**Maximum atomic spin moment, formation energy and volume per atom in crystals of space group I4/mmm**

The maximum atomic spin moment, formation energy and volume per atom of 11 crystals of space group I4/mmm were calculated with PBE in VASP 6.6.1 and are tabulated below. The mean atomic mass is not a calculated result but follows from the chemical formula.

\begin{tabular}{lrrrr}
\hline
crystal & max. spin moment of an atom (μB) & mean atomic mass (u) & formation energy (eV/atom) & volume per atom (Å³) \\
\hline
Ta2Nb2Co4Si7 & 0.0 & 65.34 & -0.66 & 13.1 \\
Ca2CoPd2As4 & 0.0 & 72.40 & -0.71 & 19.1 \\
Mg5Cu2O7 & 0.5 & 25.76 & -2.07 & 9.6 \\
Hf4Mn4P7 & 1.1 & 76.70 & -0.83 & 13.6 \\
Sr3Ru2O7 & 1.4 & 48.08 & -1.98 & 13.5 \\
Hf6Ga16Fe7 & 1.6 & 88.88 & -0.29 & 15.3 \\
AlGaFe4Co6 & 2.8 & 56.14 & -0.19 & 11.6 \\
Fe2Au3 & 2.9 & 140.52 & 0.11 & 15.8 \\
MnNi4Cu3 & 3.3 & 60.04 & 0.00 & 11.5 \\
SrMnBiAs & 3.6 & 106.61 & -0.57 & 26.7 \\
Mn2Fe2Ni3Pt9 & 3.8 & 134.59 & -0.27 & 14.2 \\
\hline
\end{tabular}

- Of the crystals listed, SrMnBiAs has the largest volume per atom (26.7 Å³) and Mg5Cu2O7 the smallest volume per atom (9.6 Å³).
- Volume per atom and mean atomic mass tend to rise together, a larger volume per atom mostly going with a higher mean atomic mass.
- Although the volume per atom of Ca2CoPd2As4 is larger than that of Mn2Fe2Ni3Pt9 (19.1 Å³ against 14.2 Å³), its mean atomic mass is lower (72.40 u against 134.59 u).

As a rule, PBE slightly overestimates volumes and thus slightly underestimates densities.